The table below lists the defect formation energy and gap between filled and empty levels of 9 point defects in crystals that contain hydrogen, as calculated with r2SCAN in GPAW.

```
crystal  crystal structure                                     defect  defect formation energy (eV)  gap between filled and empty levels (eV)
NaHF2               I4/mcm           H interstitial, cell of 33 atoms                         5.257                                     0.000
Sr2FeH6              Fm-3m               Fe vacancy, cell of 35 atoms                         4.489                                     0.000
LuHS                P4/nmm                S vacancy, cell of 23 atoms                         4.243                                     0.000
Li2PtH4             I4/mmm               Li vacancy, cell of 27 atoms                         4.012                                     0.000
H4NF                P6_3mc  H vacancy (site 1 of 2), cell of 35 atoms                         3.072                                     2.998
KH2N                P2_1/m                H vacancy, cell of 31 atoms                         2.255                                     1.397
MgH2                  Pbcn          Li interstitial, cell of 25 atoms                         1.768                                     0.000
CaH2                  Pnma          He interstitial, cell of 25 atoms                         1.408                                     3.478
CsRbH2              P4/mmm        Rb-on-Cs antisite, cell of 32 atoms                         0.059                                     2.850
```

There is a tendency for gap between filled and empty levels and defect formation energy to run in opposite directions: a larger gap between filled and empty levels generally comes with a lower defect formation energy. Not every pair fits, however. For the H vacancy in H4NF and the Li interstitial in MgH2 the gap between filled and empty levels is 2.998 eV and 0.000 eV, and the defect formation energy is 3.072 eV and 1.768 eV, so the larger gap between filled and empty levels here goes with the higher defect formation energy. Each defect is taken to be neutral, and its energy is calculated for atoms exchanged with the pure elements.